The calculations cover 11 films that contain arsenic. They were run with r2SCAN in VASP. The table collects the resulting mean nearest-neighbour distance and work function.

| crystal | crystal structure | film | mean nearest-neighbour distance (Å) | work function (eV) |
|---|---|---|---|---|
| Cu2AsCl(11-20) | P3m1 | 10.0 Å | 2.284 | 5.31 |
| TaAs2(100) | C2/m | 16.2 Å | 2.603 | 5.03 |
| NiAs2(001) | Pnnm | 8.9 Å | 2.282 | 4.96 |
| RuAs4(010) | P2_1/c | 7.6 Å | 2.424 | 4.83 |
| PdPtAs4(100) | P-1 | 4.2 Å | 2.514 | 4.80 |
| TaSiAs(100) | P4/nmm | 5.2 Å | 2.585 | 4.76 |
| ZrCuSiAs(100) | P4/nmm | 5.5 Å | 2.520 | 4.67 |
| LaNi2As2(101) | I4/mmm | 3.8 Å | 2.397 | 4.49 |
| LaAsTe(010) | Pnma | 6.2 Å | 2.906 | 4.06 |
| TaNbAsP(010) | Pc | 9.6 Å | 2.504 | 3.97 |
| CaBAs(010) | C2/m | 5.3 Å | 2.238 | 3.16 |

The mean nearest-neighbour distance and the work function show no clear relation in this table.